We used the unnamed code with r2SCAN to calculate the Fermi velocities of 11 crystals of three elements. The table shows what came out. All crystal structures come from an earlier relaxation with PBE+D3(BJ). Unlike the other columns, the mean atomic mass is taken from the formula and not from the calculations.

```
crystal  structure  mean Fermi velocity (×10⁵ m/s)  mean atomic mass (u)
ZnSiN2       P-6m2                             5.4                    30
ZnGeN2       P-6m2                             3.2                    42
ZnSnN2       P-6m2                             2.6                    53
Cu2TeS        P4mm                             4.6                    72
CuBiO2        P4mm                             5.3                    76
InAuS2        P3m1                             3.7                    94
TaAsCl         R3m                             4.1                    97
ZrTeSe        P3m1                             4.0                    99
TaAsBr         R3m                             2.1                   112
TlAuS2        P3m1                             3.2                   116
AuBiS2        P3m1                             5.0                   118
```

Of all the crystals in the table, ZnSiN2 has the highest Fermi velocity (5.4 ×10⁵ m/s) and TaAsBr the lowest (2.1 ×10⁵ m/s). We looked for a link between the Fermi velocity and the mean atomic mass, but in this table there is no clear one.